## Crystals of two elements compared by minimum direct gaps

The table lists the minimum direct gaps of 14 crystals of two elements, calculated with PBE in CP2K 2026.2. Before these calculations, the structures had been relaxed with a different method, PBEsol. The mean atomic masses are determined by the formulas, not by the calculations.

```json
[
  {"crystal": "CoSb3 (Im-3)", "mean atomic mass (u)": 106.05, "minimum direct gap (eV)": 0.3},
  {"crystal": "HfC (R3m)", "mean atomic mass (u)": 95.25, "minimum direct gap (eV)": 0.7},
  {"crystal": "CsSi (I4_1/acd)", "mean atomic mass (u)": 80.50, "minimum direct gap (eV)": 1.1},
  {"crystal": "In2S3 (R-3c)", "mean atomic mass (u)": 65.16, "minimum direct gap (eV)": 0.7},
  {"crystal": "K3Sb (Fm-3m)", "mean atomic mass (u)": 59.76, "minimum direct gap (eV)": 0.9},
  {"crystal": "CdP2 (P4_32_12)", "mean atomic mass (u)": 58.12, "minimum direct gap (eV)": 1.6},
  {"crystal": "Si3Ge (C2/m)", "mean atomic mass (u)": 39.22, "minimum direct gap (eV)": 1.0},
  {"crystal": "GeO2 (Pbcn)", "mean atomic mass (u)": 34.88, "minimum direct gap (eV)": 1.7},
  {"crystal": "ZnF2 (P4_2/mnm)", "mean atomic mass (u)": 34.46, "minimum direct gap (eV)": 3.5},
  {"crystal": "Si7Ge (P-4m2)", "mean atomic mass (u)": 33.65, "minimum direct gap (eV)": 0.9},
  {"crystal": "TiO2 (P2_1/c)", "mean atomic mass (u)": 26.62, "minimum direct gap (eV)": 2.3},
  {"crystal": "AlN (zinc blende)", "mean atomic mass (u)": 20.49, "minimum direct gap (eV)": 4.1},
  {"crystal": "SiO2 (P3_121)", "mean atomic mass (u)": 20.03, "minimum direct gap (eV)": 6.1},
  {"crystal": "CO2 (Pccn)", "mean atomic mass (u)": 14.67, "minimum direct gap (eV)": 5.9}
]
```

In most of the table, where the minimum direct gap is larger, the mean atomic mass is lower. The tendency does not hold for CdP2 and Si7Ge. The minimum direct gap of CdP2, 1.6 eV, is larger than that of Si7Ge, 0.9 eV, but its mean atomic mass, 58.12 u, is higher than the 33.65 u of Si7Ge. A further case is given by CsSi, whose minimum direct gap is 1.1 eV and thus larger than that of K3Sb (0.9 eV). Its mean atomic mass, however, is higher: 80.50 u for CsSi against 59.76 u for K3Sb. No crystal in the table exceeds the minimum direct gap of SiO2, which is 6.1 eV, and none falls below that of CoSb3, which is 0.3 eV.